Results for antimony-doped crystals, density of states near the Fermi level, distance to the site's neighbours and change in volume per atom

I calculated the density of states near the Fermi level, distance to the site's neighbours and change in volume per atom of 15 antimony-doped crystals with PBEsol in VASP. The results are in the table.

| crystal | crystal structure | defect | DOS within 0.4 eV of the Fermi level (states/eV per atom) | mean distance to neighbours (Å) | change in volume (%) |
|---|---|---|---|---|---|
| CaIn2Si2 | Cmm2 | Sb-doped, cell of 30 atoms | 0.21 | 2.931 | 2.344 |
| SiSn | P3m1 | Sb-doped, cell of 24 atoms | 0.25 | 2.691 | 0.425 |
| SiP2 | Pa-3 | Sb-doped, cell of 24 atoms | 0.14 | 2.605 | 4.093 |
| TiN | rock salt | Sb-doped, cell of 54 atoms | 0.39 | 2.127 | 1.634 |
| Si5GeSnC5 | P3m1 | Sb-doped, cell of 36 atoms | 0.19 | 2.178 | 2.671 |
| PtTeSe | P3m1 | Sb-doped, cell of 27 atoms | 0.30 | 2.655 | -0.181 |
| WMoN2 | P6_3/mmc | Sb-doped, cell of 32 atoms | 0.41 | 2.301 | 2.272 |
| NaSn5 | P-42_1m | Sb-doped, cell of 24 atoms | 0.26 | 3.346 | -0.146 |
| Sc3AlN | Pm-3m | Sb-doped, cell of 35 atoms | 0.47 | 3.124 | 0.105 |
| CaCuO2 | P4/mmm | Sb-doped, cell of 32 atoms | 0.18 | 2.494 | 1.933 |
| Ag5Pb2O6 | P-31m | Sb-doped, cell of 26 atoms | 0.10 | 2.022 | -0.376 |
| CoSe | NiAs type | Sb-doped, cell of 36 atoms | 0.93 | 2.659 | 4.956 |
| Ru3PbO8 | C2/m | Sb-doped, cell of 24 atoms | 0.57 | 1.996 | 2.122 |
| TaSi2 | P6_422 | Sb-doped, cell of 27 atoms | 0.31 | 2.913 | 2.342 |
| ZrNiP2 | P4/nmm | Sb-doped, cell of 32 atoms | 0.49 | 2.742 | 2.334 |

The distance to the site's neighbours ranges from 1.996 Å for Sb-doped Ru3PbO8 to 3.346 Å for Sb-doped NaSn5. I see no clear link between the distance to the site's neighbours and the density of states near the Fermi level here. Sb-doped SiSn and Sb-doped CoSe have nearly the same distance to the site's neighbours (2.691 Å and 2.659 Å) but clearly different densities of states near the Fermi level (0.25 states/eV per atom and 0.93 states/eV per atom).